### Crystals that contain molybdenum: Fermi velocity and density of states near the Fermi level

The table lists 6 crystals that contain molybdenum together with their Fermi velocity and density of states near the Fermi level, as calculated with PBEsol in Quantum ESPRESSO 7.5. Before these calculations, we relaxed all structures with LDA. We did not calculate the mean atomic mass. It is simply worked out from the formula.

\begin{tabular}{lrrrr}
\hline
crystal & structure & mean Fermi velocity (×10⁵ m/s) & mean atomic mass (u) & DOS within 0.2 eV of the Fermi level (states/eV per atom) \\
\hline
ZrMoN2 & P-3m1 & 3.694 & 53.80 & 0.3 \\
TiMoCN & P4/mmm & 6.339 & 42.46 & 0.5 \\
WMoN2 & Pmm2 & 5.692 & 76.95 & 0.5 \\
AgPtMo2 & Pmm2 & 3.843 & 123.71 & 0.6 \\
MoC & zinc blende & 3.986 & 53.98 & 0.6 \\
CoMo2 & fluorite & 3.437 & 83.61 & 1.3 \\
\hline
\end{tabular}

CoMo2 comes out on top for density of states near the Fermi level with 1.3 states/eV per atom, while ZrMoN2 sits at the bottom with 0.3 states/eV per atom. As a rough rule here, the higher the mean atomic mass, the higher the density of states near the Fermi level.

ZrMoN2 and TiMoCN go against this. The mean atomic mass of ZrMoN2 is higher (53.80 u versus 42.46 u), but its density of states near the Fermi level, 0.3 states/eV per atom, is lower than the 0.5 states/eV per atom of TiMoCN. For the 3 crystals that contain nitrogen, the density of states near the Fermi level comes to 0.4 states/eV per atom on average, against 0.8 states/eV per atom for the remaining ones.